# A computational survey of density, density of states near the Fermi level and mean nearest-neighbour distance in crystals of space group Amm2

The table lists the density, density of states near the Fermi level and mean nearest-neighbour distance of 6 crystals of space group Amm2, calculated at the r2SCAN level with the unnamed code.

| crystal | density (g/cm³) | DOS within 0.2 eV of the Fermi level (states/eV per atom) | mean nearest-neighbour distance (Å) |
|---|---|---|---|
| WMoSi2Ge2 | 9.375 | 0.1 | 2.621 |
| Nb2WCN2 | 10.557 | 0.1 | 2.202 |
| TaNb2CN2 | 10.209 | 0.4 | 2.229 |
| Nb2VCN2 | 7.433 | 0.5 | 2.162 |
| TiAl4Co | 4.167 | 0.6 | 2.543 |
| TiNb2CN2 | 7.056 | 0.7 | 2.209 |

Among the crystals considered, Nb2WCN2 has the highest density (10.557 g/cm³), while TiAl4Co has the lowest (4.167 g/cm³). A higher density is, for the most part, accompanied by a lower density of states near the Fermi level. A counterexample is given by TaNb2CN2 and WMoSi2Ge2. With a density of 10.209 g/cm³, TaNb2CN2 exceeds WMoSi2Ge2 (9.375 g/cm³) in this respect, but its density of states near the Fermi level, 0.4 states/eV per atom, is higher than the 0.1 states/eV per atom found for WMoSi2Ge2.